**Results: change in volume per atom and distance to the site's neighbours of platinum-doped crystals**

This page collects the change in volume per atom and distance to the site's neighbours of 8 platinum-doped crystals, as calculated with EAM in LAMMPS.

| crystal | crystal structure | defect | change in volume (%) | mean distance to neighbours (Å) |
|---|---|---|---|---|
| Ag | fcc | Pt-doped, cell of 27 atoms | -0.926 | 2.859 |
| NiCu | P4/mmm | Pt-doped, cell of 32 atoms | -0.111 | 2.533 |
| Cu | fcc | Pt-doped, cell of 27 atoms | -0.012 | 2.565 |
| Fe2Co3Ni3 | P-4m2 | Pt-doped, cell of 32 atoms | 0.363 | 2.536 |
| Ni | fcc | Pt-doped, cell of 27 atoms | 0.462 | 2.514 |
| MgCu2 | cubic Laves | Pt-doped, cell of 24 atoms | 0.577 | 2.516 |
| TaCo2 | cubic Laves | Pt-doped, cell of 24 atoms | 1.597 | 2.449 |
| ZrNi2 | cubic Laves | Pt-doped, cell of 24 atoms | 2.187 | 2.481 |

In this set, Pt-doped TaCo2 has the smallest distance to the site's neighbours, at 2.449 Å, and Pt-doped Ag the largest distance to the site's neighbours, at 2.859 Å. The distance to the site's neighbours and the change in volume per atom run roughly against each other in this table, in that a larger distance to the site's neighbours usually comes with a smaller change in volume per atom. This does not hold for Pt-doped Cu and Pt-doped NiCu. The distance to the site's neighbours of Pt-doped Cu is larger (2.565 Å against 2.533 Å), but its change in volume per atom of -0.012 % is larger than the -0.111 % of Pt-doped NiCu.